Computed values of mean nearest-neighbour distance, net spin moment per atom, formation energy and density of states near the Fermi level for crystals of two elements

For 7 crystals of two elements, the mean nearest-neighbour distance, net spin moment per atom, formation energy and density of states near the Fermi level were obtained from PBEsol calculations carried out with VASP 6.6.1, and the results are collected in the following table.

```
crystal           mean nearest-neighbour distance (Å)  net moment per atom (μB)  formation energy (eV/atom)  DOS within 0.2 eV of the Fermi level (states/eV per atom)
CrNi3 (Fm-3m)                                  2.4025                      0.43                      0.1165                                                      1.140
FeTe (P6_3/mmc)                                2.5236                      1.11                      0.1589                                                      1.269
Co3Pd2 (I4/mmm)                                2.5166                      1.18                      0.0660                                                      0.983
Co5Ru (C2/m)                                   2.4465                      1.29                      0.1219                                                      1.508
FeCo7 (P-6m2)                                  2.4476                      1.66                      0.0215                                                      0.954
Fe2Ni (P-3m1)                                  2.4806                      1.88                      0.0644                                                      1.026
GdAs (NiAs type)                               2.9436                      3.50                     -1.3795                                                      0.120
```

A larger net spin moment per atom is usually accompanied by a lower formation energy in this table. An exception is FeTe compared with CrNi3. Its net spin moment per atom is larger: 1.11 μB versus 0.43 μB. Its formation energy is higher: 0.1589 eV/atom versus 0.1165 eV/atom. The net spin moment per atom ranges from 0.43 μB for CrNi3 to 3.50 μB for GdAs.